This memo covers 13 point defects in crystals that contain oxygen. Their maximum shift of a host atom and outward shift of the neighbours were calculated with MACE 0.3.16 using MACE-MPA-0, and the results are tabulated below.

| crystal | crystal structure | defect | max. shift of a host atom (Å) | mean outward shift of neighbours (Å) |
|---|---|---|---|---|
| Na3VO4 | I-42m | V-on-Na antisite (site 1 of 2), +2.4% biaxial strain in the (001) plane, cell of 32 atoms | 0.229 | -0.23 |
| GaInCu2O4 | P-6m2 | Cu-on-In antisite, cell of 48 atoms | 0.089 | -0.09 |
| AlGaO3 | R3c | Al-on-Ga antisite, cell of 40 atoms | 0.072 | -0.06 |
| MgZnO2 | R-3m | Mg-on-Zn antisite, cell of 28 atoms | 0.029 | -0.03 |
| WMoO6 | P4mm | W-on-Mo antisite, cell of 32 atoms | 0.020 | 0.01 |
| ZrHf3O8 | I-42m | Zr-on-Hf antisite (site 1 of 2), cell of 24 atoms | 0.032 | 0.03 |
| HfSnO4 | Pmn2_1 | O vacancy (next to 3 Sn), cell of 23 atoms | 0.192 | 0.06 |
| In2CdO4 | spinel | Cd-on-In antisite, cell of 28 atoms | 0.127 | 0.10 |
| Ir2RuWO8 | Cmmm | Ir vacancy, cell of 23 atoms | 0.266 | 0.17 |
| AlGa2InO6 | R3 | In-on-Al antisite, cell of 40 atoms | 0.229 | 0.17 |
| Cs2HgO2 | I4/mmm | Cs vacancy, −2% biaxial strain in the (001) plane, cell of 24 atoms | 0.260 | 0.24 |
| HfO2 | P4_2/nmc | Hf vacancy, +1% biaxial strain in the (001) plane, cell of 23 atoms | 0.387 | 0.38 |
| Na2WO4 | spinel | Na-on-W antisite, cell of 56 atoms | 0.396 | 0.40 |

On the whole, crystals with a larger maximum shift of a host atom also have a larger outward shift of the neighbours. Compare the V-on-Na antisite in Na3VO4 with the Zr-on-Hf antisite in ZrHf3O8: maximum shift of a host atom 0.229 Å against 0.032 Å, outward shift of the neighbours -0.23 Å against 0.03 Å. Here the larger maximum shift of a host atom comes with a smaller outward shift of the neighbours, contrary to the tendency. The Cu-on-In antisite in GaInCu2O4 and the W-on-Mo antisite in WMoO6 should be flagged as well. In spite of the larger maximum shift of a host atom of the Cu-on-In antisite in GaInCu2O4 (0.089 Å, compared with 0.020 Å for the W-on-Mo antisite in WMoO6), the outward shift of the neighbours of the Cu-on-In antisite in GaInCu2O4 is smaller, at -0.09 Å against 0.01 Å. The Na-on-W antisite in Na2WO4 shows the largest outward shift of the neighbours in the table, at 0.40 Å, whilst the V-on-Na antisite in Na3VO4 shows the smallest, at -0.23 Å.